**Crystals that contain lead: band gap, shear modulus, bulk modulus and volume per atom**

The table below lists the band gap, shear modulus, bulk modulus and volume per atom of 6 crystals that contain lead, all calculated with PBEsol in GPAW.

| crystal | structure | band gap (eV) | shear modulus (GPa) | bulk modulus (GPa) | volume per atom (Å³) |
|---|---|---|---|---|---|
| Pb2SbF | P4/mmm | 0.00 | 21 | 48 | 26.809 |
| CdPbTe2 | R-3m | 0.00 | 19 | 50 | 29.840 |
| AlPbS2F | P4/mmm | 0.19 | 60 | 94 | 17.241 |
| SnPbTe2 | R-3m | 0.20 | 30 | 46 | 32.063 |
| SnPb3Te4 | Cmmm | 0.21 | 29 | 46 | 32.650 |
| Si2PbC3 | P3m1 | 0.35 | 116 | 168 | 12.716 |

Crystals with a larger band gap tend to have a higher shear modulus as well, although the trend is not without exceptions. SnPb3Te4 and AlPbS2F run counter to this tendency. SnPb3Te4 has the larger band gap of the two, 0.21 eV against 0.19 eV, but a lower shear modulus, 29 GPa against 60 GPa.